Calculated energy above the bulk and density of states near the Fermi level across sheets that contain tellurium

We compute the energy above the bulk and density of states near the Fermi level of 7 sheets that contain tellurium with rVV10, using the unnamed code, and collect the results in the table.

| crystal | form | energy above the bulk (J/m²) | DOS within 0.2 eV of the Fermi level (states/eV per atom) |
|---|---|---|---|
| MgSiTe3 | 3 layers | 0.388 | 0.482 |
| ZrHfTe2Se2 | 2 layers | 0.409 | 0.143 |
| CuTe | 2 layers | 0.430 | 0.410 |
| Ti2Te2C | 3 layers | 0.474 | 0.945 |
| ReWTeS3 | 3 layers | 0.483 | 0.425 |
| SnPbTeSe2 | 2 layers | 0.530 | 0.421 |
| B2TeC | 3 layers | 0.688 | 0.240 |

Sorting by the energy above the bulk leaves the density of states near the Fermi level without any clear pattern.